## Band gaps of crystals with the zinc-blende structure

The table lists band gaps for 11 crystals with the zinc-blende structure, calculated with RPBE in GPAW. The crystal structures were relaxed beforehand with PBEsol. Mean atomic masses are taken from the formulas, not from the calculations.

| crystal | mean atomic mass (u) | band gap (eV) |
|---|---|---|
| GaAs | 72.3 | 0.7 |
| MgTe | 76.0 | 2.5 |
| FeN | 34.9 | 0.0 |
| BeTe | 68.3 | 3.1 |
| InP | 72.9 | 0.8 |
| ZnTe | 96.5 | 1.5 |
| SiC | 20.0 | 1.4 |
| GaP | 50.3 | 1.7 |
| CdS | 72.2 | 1.3 |
| CdO | 64.2 | 0.0 |
| MgS | 28.2 | 3.6 |

For these crystals, band gap and mean atomic mass are not related in any evident way.